### Calculated change in volume per atom and maximum gap near the Fermi level for a set of point defects in crystals that contain sulfur

We report the change in volume per atom and maximum gap near the Fermi level of 12 point defects in crystals that contain sulfur. All values were obtained from PBEsol calculations performed with VASP.

| crystal | crystal structure | defect | change in volume (%) | max. gap near the Fermi level (eV) |
|---|---|---|---|---|
| PtS | P4_2/mmc | Cl-doped, cell of 32 atoms | 0.775 | 0.300 |
| MgZn5Te3S3 | P3m1 | I-doped, cell of 36 atoms | 3.366 | 0.416 |
| Cd4Se3S | Pm | 8.33% As | −0.204 | 0.447 |
| Hf2SN2 | P-3m1 | Ti-doped, cell of 30 atoms | −1.022 | 0.637 |
| CdS | wurtzite | P-doped, cell of 36 atoms | 0.006 | 0.910 |
| Hf4S7O | P1 | 14.3% Cl | 0.058 | 0.995 |
| Zn2GaCuS4 | I-42m | 6.25% Br | 2.669 | 1.030 |
| LuSF | R-3m | 25% Zr | −2.914 | 1.147 |
| KAg2PS4 | I-42m | 12.5% Mg | −0.416 | 1.177 |
| Y2MgS4 | spinel | Ti-doped, cell of 28 atoms | −2.778 | 1.235 |
| Zn5CdS6 | R3m | 20% Al | 2.049 | 1.488 |
| Zn3CdS4 | P-43m | In-doped, cell of 32 atoms | 1.487 | 1.551 |

Of all entries, I-doped MgZn5Te3S3 shows the largest change in volume per atom, 3.366 %, whereas the change in volume per atom of LuSF with 25% Zr, −2.914 %, is the smallest. A comparison of the change in volume per atom with the maximum gap near the Fermi level yields no discernible pattern across this set. The mean change in volume per atom is 2.393 % for the 4 crystals that contain zinc and −0.812 % for all others.